Calculations with PBE in GPAW 26.7.0 provide the formation energy and density of states near the Fermi level of 9 crystals of space group P4mm, which are set out in the table below. The mean atomic mass listed in the table is not a result of the calculations but follows directly from the chemical formula.

| crystal | mean atomic mass (u) | formation energy (eV/atom) | DOS within 0.2 eV of the Fermi level (states/eV per atom) |
|---|---|---|---|
| MnPdPt2 | 137.9 | -0.15 | 1.13 |
| BaHfAl4Au4 | 121.2 | -0.46 | 0.50 |
| Ba2Hf2N3F3 | 73.1 | -2.13 | 0.12 |
| TiAlCuAg | 61.6 | -0.16 | 0.71 |
| Fe2Co3Cu3 | 59.9 | 0.09 | 0.84 |
| Mn2Co3Ni3 | 57.8 | 0.00 | 1.40 |
| BaCaNb2O6 | 45.9 | -2.80 | 0.26 |
| Li3Ti2Zn3 | 39.1 | 0.09 | 0.84 |
| VAlSi2S2 | 33.0 | -0.30 | 0.58 |

As a rough tendency, rather than a strict rule, the formation energy is higher for those crystals whose density of states near the Fermi level is higher. An exception can be seen in MnPdPt2 compared with Fe2Co3Cu3, since MnPdPt2 has a higher density of states near the Fermi level (1.13 states/eV per atom as opposed to 0.84 states/eV per atom) but a lower formation energy (-0.15 eV/atom as opposed to 0.09 eV/atom).